None of the values in this table are measured. The formation energy and density of states near the Fermi level of these 9 crystals that contain oxygen come from LDA calculations carried out in VASP. The mean atomic mass in the table is not a calculated result. It follows directly from the chemical formula.

| crystal | structure | formation energy (eV/atom) | mean atomic mass (u) | DOS within 0.2 eV of the Fermi level (states/eV per atom) |
|---|---|---|---|---|
| BaSiCO | P3m1 | 0.00 | 48.36 | 0.816 |
| NaInO | P4/mmm | -1.13 | 51.27 | 0.215 |
| ZnCuO2 | P3m1 | -1.16 | 40.23 | 0.627 |
| Co2PdPtO4 | C2/m | -1.19 | 60.42 | 0.183 |
| Zn2CuO3 | P3m1 | -1.34 | 40.38 | 0.478 |
| SrCuSO | Pm | -1.53 | 49.81 | 0.369 |
| Co2SiO4 | I-42m | -1.69 | 29.99 | 0.622 |
| IrWO4 | Cmmm | -1.76 | 73.34 | 0.273 |
| Sr2TiMoO6 | P4/mmm | -3.25 | 41.51 | 0.241 |

Of all the crystals listed, BaSiCO has the highest density of states near the Fermi level (0.816 states/eV per atom) and Co2PdPtO4 the lowest (0.183 states/eV per atom). Compare density of states near the Fermi level and mean atomic mass and you find that the higher the density of states near the Fermi level, the lower the mean atomic mass, in most but not all cases. BaSiCO and Zn2CuO3 run against this: BaSiCO has the higher density of states near the Fermi level (0.816 states/eV per atom against 0.478 states/eV per atom), yet its mean atomic mass is higher (48.36 u against 40.38 u).